**Density and mean nearest-neighbour distance in crystals that contain cobalt, calculated values**

Values of density and mean nearest-neighbour distance for 12 crystals that contain cobalt. They were calculated in SIESTA with LDA. The column for mean atomic mass is not computed. It is taken from the chemical formula.

| crystal | mean atomic mass (u) | density (g/cm³) | mean nearest-neighbour distance (Å) |
|---|---|---|---|
| TiCo2O4 (spinel) | 33 | 5.47 | 1.89 |
| CoNiO2 (R-3m) | 37 | 6.86 | 1.81 |
| Al3CoNiCu (Cmcm) | 44 | 6.16 | 2.41 |
| Fe4Co (I4/mmm) | 56 | 8.87 | 2.39 |
| NbMnAlCo (F-43m) | 58 | 7.81 | 2.53 |
| TiTa2Co9 (R3m) | 78 | 11.79 | 2.43 |
| ZrHfCoP (Pm) | 90 | 9.59 | 2.44 |
| CoRu3 (Pmm2) | 91 | 12.13 | 2.55 |
| Co3Cu3W2 (Amm2) | 92 | 13.26 | 2.45 |
| CoAu2PtSi4 (Pm) | 95 | 10.73 | 2.36 |
| ZrCoBi (half-Heusler) | 120 | 10.49 | 2.64 |
| CoPtW2 (Pmm2) | 155 | 18.79 | 2.65 |

A higher mean atomic mass mostly goes with a higher density in this table. ZrCoBi goes against this: its mean atomic mass is higher than that of CoRu3 (120 u against 91 u), yet its density is lower (10.49 g/cm³ against 12.13 g/cm³). Why is ZrCoBi less dense than CoRu3 with heavier atoms? Its atoms take up more room, 18.95 Å³ per atom against 12.39 Å³. The highest density is that of CoPtW2, at 18.79 g/cm³. The lowest density is that of TiCo2O4, at 5.47 g/cm³.